### Volume per atom, bulk modulus and density of crystals that contain nitrogen

Calculations with PBE in CP2K 2026.2 gave volume per atom, bulk modulus and density for 7 crystals that contain nitrogen, as tabulated below. The mean atomic mass is not a calculated result. It follows from the formula.

| crystal | structure | volume per atom (Å³) | bulk modulus (GPa) | mean atomic mass (u) | density (g/cm³) |
|---|---|---|---|---|---|
| YGaN2 | R3m | 15.27 | 117.77 | 46.66 | 5.075 |
| Ti2BrN | P-6m2 | 13.90 | 123.67 | 47.41 | 5.665 |
| NbWCN | P4/mmm | 10.63 | 335.24 | 75.69 | 11.829 |
| Sn3N4 | P6_3/m | 17.41 | 102.42 | 58.88 | 5.616 |
| AlInSbN | Pmm2 | 21.41 | 68.14 | 69.39 | 5.382 |
| GaN | rock salt | 9.83 | 203.92 | 41.87 | 7.070 |
| NbN | WC type | 10.94 | 311.32 | 53.46 | 8.111 |

The largest volume per atom in the table belongs to AlInSbN at 21.41 Å³, the smallest to GaN at 9.83 Å³. In most pairs of crystals, the one with the higher bulk modulus has the smaller volume per atom. The tendency does not hold for NbWCN and GaN. With bulk modulus values of 335.24 GPa and 203.92 GPa, the volume per atom of NbWCN is larger: 10.63 Å³ against 9.83 Å³.